The table below lists the effective electron mass and minimum direct gap of 15 crystals that contain oxygen, all calculated with TPSS in VASP. Before these calculations, the structures were relaxed with PBE, which is a different method from the one used for the values here.

```
crystal             electron mass (mₑ)  minimum direct gap (eV)
AlIn2Cu3O6 (C2/m)                  0.5                    1.208
LaFe2BiO6 (R3)                     2.1                    0.524
La2InBiO6 (P-6m2)                  0.7                    2.750
LuYAl2O6 (P-3m1)                   0.4                    3.994
SrAl2SnO6 (R32)                    0.3                    0.770
LaYGa2O6 (P4/mmm)                  0.5                    3.175
CsYSO (Pmm2)                       0.5                    1.821
HgSO4 (F-43m)                      0.4                    1.867
HfTiPb2O6 (P4/mmm)                 0.8                    1.717
MgZnW2O8 (P2)                      1.7                    3.075
ScGaIn2O6 (R3)                     0.3                    2.477
TiO2 (P6_222)                      1.2                    3.510
SrCaSn2O6 (P4/mmm)                 0.2                    1.439
BiSbO4 (Cmmm)                      0.4                    1.903
MgScGaO4 (R3m)                     0.4                    3.249
```

The effective electron mass is largest for LaFe2BiO6 (2.1 mₑ) and smallest for SrCaSn2O6 (0.2 mₑ). There is no clear pattern linking the minimum direct gap to the effective electron mass in these data. Averaged over the 3 crystals that contain lanthanum, the effective electron mass is 1.1 mₑ. For the remaining crystals the mean is 0.6 mₑ.